The densities of states near the Fermi level in this table belong to 11 crystals of three elements and result from calculations with r2SCAN+D3(BJ)-ATM in the unnamed plane-wave code. Before these calculations, another method, PBE, relaxed the structures. The column with the mean atomic mass follows from the formula and does not depend on the calculations.

| crystal | mean atomic mass (u) | DOS within 0.2 eV of the Fermi level (states/eV per atom) |
|---|---|---|
| TiAl6Mo (C2/m) | 38.2 | 0.20 |
| W2MoN3 (Cm) | 84.3 | 0.51 |
| TiVO4 (I-4m2) | 27.1 | 0.55 |
| MgAlAu2 (P6_3/mmc) | 111.3 | 0.20 |
| TaVS5 (Pm) | 56.0 | 0.16 |
| TiVO4 (Imm2) | 27.1 | 0.20 |
| Ga2AsN (R3m) | 57.1 | 0.12 |
| VNCl (Cmmm) | 33.5 | 0.19 |
| In2CO (R3m) | 64.4 | 0.19 |
| LiSiGe (R3m) | 35.9 | 0.27 |
| TaVSe5 (Pm) | 89.5 | 0.54 |

TiVO4 (I-4m2) has the highest density of states near the Fermi level in the table, 0.55 states/eV per atom, and Ga2AsN has the lowest, 0.12 states/eV per atom. This set of crystals shows no clear link between mean atomic mass and density of states near the Fermi level.